### Crystals that contain indium: elastic constant C44, volume per atom, c-axis lattice thermal conductivity at 300 K and transverse speed of sound

Below are 6 crystals that contain indium. Their elastic constant C44, volume per atom, c-axis lattice thermal conductivity at 300 K and transverse speed of sound were calculated with PET-MAD-S 1.6. The program was UPET.

```
crystal     structure  C44 (GPa)  volume per atom (Å³)  c-axis lattice thermal conductivity at 300 K (W/(m K))  transverse speed of sound (km/s)
GaIn6Sb7          R3m      19.28                34.130                                                   10.54                               2.0
In5As3P2          R3m      22.70                27.313                                                   22.61                               2.2
Al3GaInSb5        R3m      21.90                30.462                                                   11.31                               2.3
Ga2InP3          P3m1      36.79                22.034                                                   30.63                               3.1
GaInN2           P3m1      62.88                13.443                                                   70.42                               3.4
InBN2           P-4m2      89.25                 9.946                                                   27.77                               4.0
```

The elastic constant C44 ranges from 19.28 GPa for GaIn6Sb7 to 89.25 GPa for InBN2. Sort the crystals by elastic constant C44 and by volume per atom. One order is the exact reverse of the other.